Calculated effective hole mass and minimum direct gap in crystals that contain selenium

Here 8 crystals that contain selenium are listed with effective hole mass and minimum direct gap. These values were calculated in VASP 6.6.1 with PBE+rVV10L. The crystal structures had been relaxed beforehand with PBE+D3(BJ).

| crystal | hole mass (mₑ) | minimum direct gap (eV) |
|---|---|---|
| Bi3SbTe3Se3 (Pm) | 0.1 | 0.309 |
| TeSe5 (C2) | 0.2 | 0.355 |
| MoSe2 (P6_3/mmc) | 0.9 | 1.462 |
| SnSeS (Cm) | 0.6 | 0.874 |
| Hf2Se3S (Cm) | 0.3 | 0.398 |
| Mo4Te2Se5S (Pm) | 1.1 | 1.005 |
| Ga4TeSe3 (P3m1) | 0.1 | 0.446 |
| Se5O (C2) | 0.5 | 1.127 |

Crystals with a larger minimum direct gap mostly have a larger effective hole mass as well. The rule has exceptions. Compare Ga4TeSe3 with TeSe5. The minimum direct gap of Ga4TeSe3 is larger: 0.446 eV against 0.355 eV. The effective hole mass of Ga4TeSe3 is smaller: 0.1 mₑ against 0.2 mₑ.